**Films with (11-20) faces: computed electron affinity, minimum direct gap and ionisation energy**

The table lists the electron affinity, minimum direct gap and ionisation energy of 12 films with (11-20) faces, which we calculate with HSE06+D3(BJ) in VASP. A relaxation with PBE precedes these calculations and fixes the structures.

| crystal | crystal structure | film | electron affinity (eV) | minimum direct gap (eV) | ionisation energy (eV) |
|---|---|---|---|---|---|
| LiCl(11-20) | wurtzite | 9.8 Å | 1.415 | 7.2 | 8.6 |
| MgZnO2(11-20) | P3m1 | 4.9 Å | 3.026 | 3.8 | 6.8 |
| ZnCd2S3(11-20) | P3m1 | 4.1 Å | 3.404 | 3.3 | 6.7 |
| CuCl(11-20) | wurtzite | 7.6 Å | 3.181 | 3.1 | 6.3 |
| Al4AsP3(11-20) | R3m | 5.9 Å | 4.932 | 1.0 | 6.0 |
| Al2GaAsP2(11-20) | P3m1 | 5.9 Å | 4.829 | 1.1 | 5.9 |
| Al3SbAsP(11-20) | P3m1 | 6.2 Å | 4.851 | 0.7 | 5.6 |
| GaInAs2(11-20) | P3m1 | 8.4 Å | 3.748 | 1.7 | 5.5 |
| Ga2SiTe(11-20) | P3m1 | 8.3 Å | 3.782 | 1.5 | 5.2 |
| AlGaBiSb(11-20) | R3m | 9.0 Å | 3.635 | 1.3 | 4.7 |
| RbKH2(11-20) | R-3m | 4.1 Å | 0.829 | 3.3 | 4.1 |
| Sr2AgAuBi2(11-20) | P-6m2 | 4.9 Å | 3.020 | 1.2 | 4.1 |

Al4AsP3(11-20) has the largest electron affinity in the table (4.932 eV), and RbKH2(11-20) has the smallest electron affinity (0.829 eV). The electron affinity and the minimum direct gap tend to run in opposite directions: where the electron affinity is larger, the minimum direct gap is usually smaller. A case that does not fit is the comparison of ZnCd2S3(11-20) (electron affinity 3.404 eV, minimum direct gap 3.3 eV) with Sr2AgAuBi2(11-20) (electron affinity 3.020 eV, minimum direct gap 1.2 eV), where the larger electron affinity is accompanied by a larger minimum direct gap. The mean electron affinity is 4.871 eV among the 3 crystals that contain phosphorus and 2.893 eV among the others.